### Sheets that contain chlorine compared by ionisation energy, energy above the bulk and mean nearest-neighbour distance

Calculations with rev-vdW-DF2 in Quantum ESPRESSO supplied the ionisation energy, energy above the bulk and mean nearest-neighbour distance shown for the 9 sheets that contain chlorine in this table.

| crystal | form | ionisation energy (eV) | energy above the bulk (J/m²) | mean nearest-neighbour distance (Å) |
|---|---|---|---|---|
| CaCl2 | 5 layers | 8.0 | 0.18 | 2.74 |
| CdCl2 | 3 layers | 8.1 | 0.20 | 2.66 |
| MgCl2 | 2 layers | 8.3 | 0.20 | 2.51 |
| ZnGeCl6 | single layer | 7.8 | 0.20 | 2.35 |
| ZrNCl | 2 layers | 6.8 | 0.24 | 2.34 |
| AgPb4ClO4 | single layer | 5.7 | 0.47 | 2.31 |
| CdSiCl6 | single layer | 7.7 | 0.19 | 2.29 |
| Ge2NCl | 2 layers | 5.8 | 0.29 | 2.15 |
| WCl2O2 | 2 layers | 8.1 | 0.09 | 1.99 |

No crystal here exceeds AgPb4ClO4 in energy above the bulk, and none falls below WCl2O2, whose value of 0.09 J/m² compares with 0.47 J/m² for AgPb4ClO4. On the whole, the energy above the bulk runs against the ionisation energy. Where the ionisation energy is higher, the energy above the bulk is usually lower. Not every pair follows it, however. For MgCl2 the ionisation energy is 8.3 eV and for CaCl2 it is 8.0 eV, so MgCl2 has the higher ionisation energy, but its energy above the bulk of 0.20 J/m² is higher than the 0.18 J/m² found for CaCl2. Another departure from the trend appears with CdCl2 and CdSiCl6. Although the ionisation energy of CdCl2 is higher (8.1 eV compared with 7.7 eV for CdSiCl6), its energy above the bulk (0.20 J/m²) is higher than that of CdSiCl6 (0.19 J/m²). Although AgPb4ClO4 and Ge2NCl are almost equal in ionisation energy (5.7 eV and 5.8 eV), they differ markedly in energy above the bulk (0.47 J/m² and 0.29 J/m²).